We have now completed MACE-MPA-0 calculations in MACE for 13 crystals that contain vanadium, and the table below gives the resulting volume per atom and longitudinal speed of sound for each of them.

| crystal | volume per atom (Å³) | longitudinal speed of sound (km/s) |
|---|---|---|
| TiVC2 (P4/mmm) | 9.484 | 10.34 |
| VMnC2 (P-6m2) | 8.666 | 8.15 |
| VIrRuGe (P4mm) | 13.847 | 5.08 |
| Ta5V5N12 (P321) | 10.252 | 6.16 |
| Ti3V5Cr16 (P-43m) | 12.956 | 6.48 |
| TiVCo6N2 (Fm-3m) | 10.354 | 7.20 |
| VTl3SeS3 (R3m) | 27.919 | 2.52 |
| TiVSi2 (Pmm2) | 13.679 | 6.97 |
| VCrB4 (Pmma) | 7.682 | 10.22 |
| V2FeW (Heusler) | 13.393 | 6.00 |
| V2Ir3Ru3 (R-3m) | 14.041 | 6.14 |
| V3AlC2 (P6_3/mmc) | 10.937 | 8.88 |
| V2O3 (R-3c) | 10.652 | 7.63 |

- There is a general tendency for the longitudinal speed of sound to be lower where the volume per atom is larger, even if not every crystal follows it.
- Against this trend, V3AlC2 combines a larger volume per atom than Ta5V5N12 (10.937 Å³ versus 10.252 Å³) with a longitudinal speed of sound that is higher (8.88 km/s versus 6.16 km/s).
- The 3 crystals that contain carbon have a mean longitudinal speed of sound of 9.12 km/s, against 6.44 km/s for the remaining ones.